Using BEEF-vdW as implemented in VASP, the volume per atom, median optical transition energy and band gap of 6 crystals of three elements were calculated. The results are shown below.

| crystal | structure | volume per atom (Å³) | median optical transition energy (eV) | band gap (eV) |
|---|---|---|---|---|
| AlAgO2 | R-3m | 11.53 | 4.77 | 1.47 |
| ScAgO2 | R-3m | 14.40 | 5.36 | 2.16 |
| ZnCN2 | R-3m | 11.18 | 6.59 | 2.15 |
| CdCN2 | R-3m | 13.99 | 6.60 | 2.34 |
| Sc2Ge2O7 | C2/m | 12.97 | 8.07 | 4.26 |
| SrSiO3 | cubic perovskite | 10.14 | 11.17 | 2.54 |

SrSiO3 shows the highest median optical transition energy in the table (11.17 eV), while the lowest belongs to AlAgO2 (4.77 eV). Crystals with a larger band gap mostly also have a higher median optical transition energy. Not every pair follows the pattern. For ScAgO2 and ZnCN2, the band gaps are 2.16 eV and 2.15 eV, so ScAgO2 has the larger band gap, yet the median optical transition energies are 5.36 eV and 6.59 eV, and the median optical transition energy of ScAgO2 is the lower one.